Maximum shift of a host atom and outward shift of the neighbours of manganese vacancies

Using MACE with MACE-MPA-0, we computed the maximum shift of a host atom and outward shift of the neighbours of 10 manganese vacancies. The table summarizes the results.

| crystal | crystal structure | defect | max. shift of a host atom (Å) | mean outward shift of neighbours (Å) |
|---|---|---|---|---|
| RbMnF3 | cubic perovskite | Mn vacancy, cell of 29 atoms | 0.305 | 0.304 |
| MnH2O2 | – | Mn vacancy, sheet, cell of 34 atoms | 1.114 | 0.183 |
| LiNbMnO4 | P4_322 | Mn vacancy, cell of 27 atoms | 0.555 | 0.133 |
| MnS | R-3m | Mn vacancy, cell of 27 atoms | 0.103 | 0.101 |
| MnPtSb | half-Heusler | Mn vacancy, cell of 23 atoms | 0.064 | 0.064 |
| MnCoSb6 | C2/m | Mn vacancy, cell of 31 atoms | 0.067 | -0.004 |
| MnCuAs | P4/nmm | Mn vacancy, cell of 23 atoms | 0.141 | -0.011 |
| CsMn2P2 | I4/mmm | Mn vacancy, cell of 24 atoms | 0.091 | -0.012 |
| MnAl2Mo3 | P4mm | Mn vacancy, cell of 23 atoms | 0.059 | -0.019 |
| NbMn2Al | Heusler | Mn vacancy, cell of 31 atoms | 0.080 | -0.051 |

The largest outward shift of the neighbours in the table belongs to the Mn vacancy in RbMnF3 (0.304 Å), the smallest to the Mn vacancy in NbMn2Al (-0.051 Å). As the outward shift of the neighbours rises, the maximum shift of a host atom mostly rises too, though not in every case. Despite an outward shift of the neighbours of 0.064 Å, larger than the -0.012 Å of the Mn vacancy in CsMn2P2, the Mn vacancy in MnPtSb has a maximum shift of a host atom of 0.064 Å, which is smaller than the 0.091 Å of the Mn vacancy in CsMn2P2.